### Calculated maximum atomic spin moment and elastic constant C11 for crystals that contain palladium

This table holds calculated maximum atomic spin moment and elastic constant C11 for 8 crystals that contain palladium. The method is PBEsol, and the program is VASP 6.6.1.

| crystal | structure | max. spin moment of an atom (μB) | C11 (GPa) |
|---|---|---|---|
| Ni2Pd | P-3m1 | 0.7 | 346.29 |
| VPd3 | Cu3Au type | 1.3 | 300.14 |
| CoPd3 | Cu3Au type | 2.0 | 265.57 |
| FePdPt2 | P4/mmm | 3.2 | 320.13 |
| FePd3 | Cu3Au type | 3.2 | 263.36 |
| MnFeNiPd | P4mm | 3.5 | 295.84 |
| MnPd2Sn | Heusler | 3.8 | 160.58 |
| MnPd2Sb | Heusler | 3.9 | 137.98 |

Crystals with a higher elastic constant C11 mostly have a smaller maximum atomic spin moment. Compare FePdPt2 and CoPd3. The elastic constant C11 of FePdPt2 is higher, 320.13 GPa against 265.57 GPa, but its maximum atomic spin moment is larger: 3.2 μB against 2.0 μB. Split the table: 3 crystals contain manganese. Their mean elastic constant C11 is 198.13 GPa, against 299.10 GPa for the rest. The elastic constant C11 of VPd3 is 300.14 GPa, that of MnFeNiPd 295.84 GPa, close to each other. Yet the maximum atomic spin moment is 1.3 μB for VPd3 and 3.5 μB for MnFeNiPd.